### Results for films that contain cobalt: work function, density of states near the Fermi level and net spin moment per atom

Calculated values of work function, density of states near the Fermi level and net spin moment per atom follow for 9 films that contain cobalt. Method: PBE. Program: SIESTA. The input structures had already been relaxed using PBEsol.

```
crystal,crystal structure,film,work function (eV),DOS within 0.2 eV of the Fermi level (states/eV per atom),net moment per atom (μB)
TaCo2Cu(11-20),P3m1,5.3 Å,3.979,1.1,0.641
CoNiCu(100),I4mm,3.7 Å,4.164,1.2,0.815
FeCoB(110),Fmmm,7.1 Å,4.221,0.7,1.057
Fe3Co2Ni(100),Cmmm,3.8 Å,4.408,0.9,2.158
CoAg(110),P4/nmm,3.9 Å,4.413,0.9,0.930
Co2B(101),I4/mcm,7.9 Å,4.426,1.2,0.708
Fe2Co3Ni(110),Pmm2,8.1 Å,4.696,1.1,1.835
Co3W(0001),P6_3/mmc,8.1 Å,4.794,1.0,0.332
FeCo2Ru(010),–,"8 Å, Ru at the surface",4.874,1.3,1.783
```

The net spin moment per atom of Fe3Co2Ni(100) is the largest in the set (2.158 μB). The net spin moment per atom of Co3W(0001) is the smallest (0.332 μB). The net spin moment per atom does not follow the density of states near the Fermi level in any clear way in this set. Mean net spin moment per atom: 1.708 μB for the 4 crystals that contain iron, 0.685 μB for the rest.